Listed here are 8 films with (11-20) faces with their work function and density of states near the Fermi level, as calculated with r2SCAN+SOC in the unnamed code. The structures used here had been relaxed beforehand with r2SCAN, not with the method of the calculations themselves.

```
crystal,crystal structure,film,work function (eV),DOS within 0.2 eV of the Fermi level (states/eV per atom)
ThAg2(11-20),P6/mmm,12.0 Å,3.74,0.89
SrPdP(11-20),P6_3/mmc,10.2 Å,3.60,0.69
TiSe(11-20),NiAs type,6.7 Å,4.02,0.66
MoB2(11-20),P6/mmm,7.5 Å,5.25,0.64
TaSi2(11-20),P6_222,4.0 Å,4.62,0.57
NbN(11-20),WC type,7.3 Å,4.11,0.52
AgSnBi(11-20),R-3m,9.0 Å,4.42,0.44
Sb3Te2(11-20),R-3m,10.5 Å,4.76,0.42
```

I see a general tendency for the work function to be smaller in crystals whose density of states near the Fermi level is higher. Compare MoB2(11-20) and AgSnBi(11-20). Although the density of states near the Fermi level of MoB2(11-20) (0.64 states/eV per atom) is higher than that of AgSnBi(11-20) (0.44 states/eV per atom), the work function of MoB2(11-20) (5.25 eV) is larger than that of AgSnBi(11-20) (4.42 eV). The work function ranges from 3.60 eV for SrPdP(11-20) to 5.25 eV for MoB2(11-20).